## Mean nearest-neighbour distance, work function and surface energy in a set of films that contain molybdenum

Calculations with PBE, run in VASP, provide the mean nearest-neighbour distance, work function and surface energy of the 8 films that contain molybdenum listed below.

```
crystal       crystal structure    film  mean nearest-neighbour distance (Å)  work function (eV)  surface energy (J/m²)
W2MoSi6(110)               Fmmm   7.9 Å                                 2.47                 4.8                    2.4
TiMoC(100)                I-4m2   8.5 Å                                 2.05                 4.0                    2.1
RuMo(11-20)             WC type   8.3 Å                                 2.59                 4.2                    2.6
Nb2WMo2(101)             I4/mmm   9.4 Å                                 2.66                 3.6                    3.1
NbW2Mo2(100)               C2/m  19.6 Å                                 2.69                 4.3                    3.4
TiMo(010)                  Cmmm  11.7 Å                                 2.68                 4.6                    2.1
WMoSi4(100)                Cmmm   6.8 Å                                 2.56                 4.3                    2.2
HfMoP(10-10)              P-62m  12.0 Å                                 2.56                 3.9                    2.2
```

Within this set, the surface energy does not follow the work function in any recognizable way.